### Data set on films with (10-11) faces, with density of states near the Fermi level and mean nearest-neighbour distance

The values below were calculated, not measured. They cover density of states near the Fermi level and mean nearest-neighbour distance for 12 films with (10-11) faces and were obtained with PBEsol in SIESTA.

\begin{tabular}{lrrrr}
\hline
crystal & crystal structure & film & DOS within 0.2 eV of the Fermi level (states/eV per atom) & mean nearest-neighbour distance (Å) \\
\hline
Li2La3Ga4(10-11) & – & 9 Å, Li at the surface & 1.001 & 2.77 \\
La3Ga4Ag2(10-11) & – & 9 Å, Ag at the surface & 0.892 & 2.73 \\
La3Ga4Pd2(10-11) & – & 9 Å, Pd at the surface & 0.874 & 2.68 \\
VNi2S2(10-11) & – & 8 Å, V at the surface & 0.846 & 2.23 \\
SrIn2(10-11) & P6\_3/mmc & 7.6 Å & 0.804 & 3.11 \\
Re(10-11) & P6\_3/mmc & 8.7 Å & 0.772 & 2.64 \\
LaGa2(10-11) & – & 9 Å, Ga at the surface & 0.681 & 2.73 \\
Ag4Te3(10-11) & R-3m & 7.2 Å & 0.592 & 2.74 \\
Ni3S2(10-11) & – & 8 Å, Ni at the surface & 0.561 & 2.21 \\
HfCu2P2(10-11) & P-3m1 & 8.6 Å & 0.431 & 2.33 \\
GeSb2Te2Se2(10-11) & R-3m & 7.1 Å & 0.385 & 2.70 \\
Ag2Au(10-11) & CdI2 type & 9.6 Å & 0.286 & 2.85 \\
\hline
\end{tabular}

At the top of the range in density of states near the Fermi level stood Li2La3Ga4(10-11) with 1.001 states/eV per atom, and at the bottom Ag2Au(10-11) with 0.286 states/eV per atom. No clear relation between density of states near the Fermi level and mean nearest-neighbour distance was found in this table. The 4 crystals that contain gallium had a mean density of states near the Fermi level of 0.862 states/eV per atom, the others one of 0.585 states/eV per atom.